Computed defect formation energy and outward shift of the neighbours in point defects in crystals that contain germanium

In this table you will find 7 point defects in crystals that contain germanium. I computed their defect formation energy and outward shift of the neighbours with PBE, running the unnamed code.

| crystal | crystal structure | defect | defect formation energy (eV) | mean outward shift of neighbours (Å) |
|---|---|---|---|---|
| GeSn | Pmma | Sn vacancy, cell of 31 atoms | 1.60 | -0.47 |
| Ge7Sn | P-43m | Sn vacancy, cell of 31 atoms | 2.50 | -0.42 |
| SiGe3 | Cm | Ge vacancy (site 3 of 9), cell of 35 atoms | 2.86 | -0.21 |
| SiGe11 | P3m1 | Ge vacancy (site 6 of 11), cell of 47 atoms | 2.88 | -0.18 |
| Ge3N4 | P31c | N vacancy (site 2 of 4), cell of 27 atoms | 2.51 | -0.08 |
| TiSiGe | C2/c | Ge-on-Ti antisite, cell of 36 atoms | 4.11 | 0.09 |
| Si2GeN4 | Imma | Si vacancy (4-fold site), cell of 55 atoms | 9.99 | 0.21 |

If we sort the table by outward shift of the neighbours, the Sn vacancy in GeSn comes at one end with -0.47 Å and the Si vacancy in Si2GeN4 at the other with 0.21 Å. On the whole, crystals with a higher defect formation energy also have a larger outward shift of the neighbours, though the rule is not strict.

Compare the Ge vacancy in SiGe3 and the N vacancy in Ge3N4. The defect formation energy is 2.86 eV for the Ge vacancy in SiGe3 and 2.51 eV for the N vacancy in Ge3N4, the outward shift of the neighbours -0.21 Å and -0.08 Å. Here the crystal with the higher defect formation energy has the smaller outward shift of the neighbours, contrary to the trend. If I average the outward shift of the neighbours over the 4 crystals that contain silicon, I get -0.02 Å. For the rest the mean is -0.32 Å. A near match in defect formation energy, 2.50 eV for the Sn vacancy in Ge7Sn and 2.51 eV for the N vacancy in Ge3N4, does not carry over to the outward shift of the neighbours, which is -0.42 Å and -0.08 Å.